We calculated the minimum direct gaps for 10 crystals of space group P6_3/mmc using PBE in Elk, and the results are gathered in the table. Be aware that the structures were not relaxed with the same method. The relaxation was done earlier with PBEsol. Keep in mind that the mean atomic mass is simply worked out from the formula and is not an output of the calculations.

```
crystal	minimum direct gap (eV)	mean atomic mass (u)
BaO	2.299	76.7
AlN	3.429	20.5
SrBrF	5.023	62.2
C	4.991	12.0
Si	1.035	28.1
Li3Bi	0.923	57.4
ScN	1.137	29.5
PbSe	1.117	143.1
Rb2S	2.177	67.7
Li3Sb	1.897	35.6
```

There is no clear trend linking the minimum direct gap to the mean atomic mass in this set. At 5.023 eV, SrBrF tops the table in minimum direct gap, while Li3Bi sits at the bottom with 0.923 eV.